# Calculated values of elastic constant C12, elastic constant C13 and shear modulus for crystals of four elements

We calculated the elastic constant C12, elastic constant C13 and shear modulus of 13 crystals of four elements with SevenNet-l3i5, using SevenNet, and collect the results in the table below.

| crystal | structure | C12 (GPa) | C13 (GPa) | shear modulus (GPa) |
|---|---|---|---|---|
| Cs2GeSnI6 | P4/m | 7 | 10 | 7 |
| Na2NbZnO4 | P-6m2 | 123 | 33 | 15 |
| Cd2HgSeS2 | P3m1 | 40 | 36 | 15 |
| Ca3TiBi2C | P-6m2 | 59 | 39 | 18 |
| Y2CdSiO6 | R-3 | 129 | 55 | 48 |
| Mg3In2O5F2 | I4/mmm | 130 | 82 | 24 |
| ZnCd2CuO4 | P3m1 | 95 | 89 | 20 |
| HfTiPb2O6 | P4/mmm | 127 | 103 | 84 |
| Sr2TaAlO6 | P4/mcc | 74 | 114 | 94 |
| ScAlGa2N4 | P-42m | 129 | 128 | 70 |
| Zr2Hf3B4N | R3m | 128 | 150 | 93 |
| Zr2HfCN2 | P3m1 | 169 | 159 | 129 |
| ZrHfWN3 | P3m1 | 276 | 241 | 71 |

With an elastic constant C13 of 241 GPa, ZrHfWN3 stands at the upper end of the range, while Cs2GeSnI6, at 10 GPa, marks the lower end. A higher shear modulus is, for most of the crystals, accompanied by a higher elastic constant C13. This trend is not without exceptions. Sr2TaAlO6 has a higher shear modulus than ZrHfWN3 (94 GPa against 71 GPa), yet its elastic constant C13 is lower (114 GPa against 241 GPa). A similar inversion also appears for Y2CdSiO6 relative to ZnCd2CuO4: its shear modulus is higher (48 GPa against 20 GPa), while its elastic constant C13 of 55 GPa is lower than the value of 89 GPa obtained for ZnCd2CuO4. A mean elastic constant C13 of 183 GPa is found for the 3 crystals that contain zirconium, and one of 69 GPa for all others. Not every crystal treated here is necessarily one that can be made, since calculations of this kind do not show this, and some exist only on paper.